Computed effective hole mass, band gap and effective electron mass of crystals of space group C2/m

Each row is one of 6 crystals of space group C2/m, and the columns give the effective hole mass, band gap and effective electron mass. The numbers are calculated, using PBEsol as implemented in VASP 6.6.1.

| crystal | hole mass (mₑ) | band gap (eV) | electron mass (mₑ) |
|---|---|---|---|
| AlB5O | 0.364 | 0.605 | 0.4 |
| Y2Sc2GaN5 | 0.468 | 0.428 | 0.3 |
| Sc2Al2GaN5 | 0.480 | 1.159 | 0.4 |
| YAl6GaN8 | 0.510 | 2.668 | 0.5 |
| TaSN | 1.087 | 0.903 | 1.0 |
| Lu2ScAlO6 | 1.202 | 3.813 | 0.5 |

As a rough pattern, crystals with a larger effective hole mass also tend to have a larger band gap, though not every pair follows it. One pair that breaks the pattern is Y2Sc2GaN5 and AlB5O. The effective hole mass of Y2Sc2GaN5 is 0.468 mₑ and that of AlB5O is 0.364 mₑ, yet the band gap of Y2Sc2GaN5, 0.428 eV, is smaller than the 0.605 eV of AlB5O. The band gap spans from 0.428 eV for Y2Sc2GaN5 up to 3.813 eV for Lu2ScAlO6.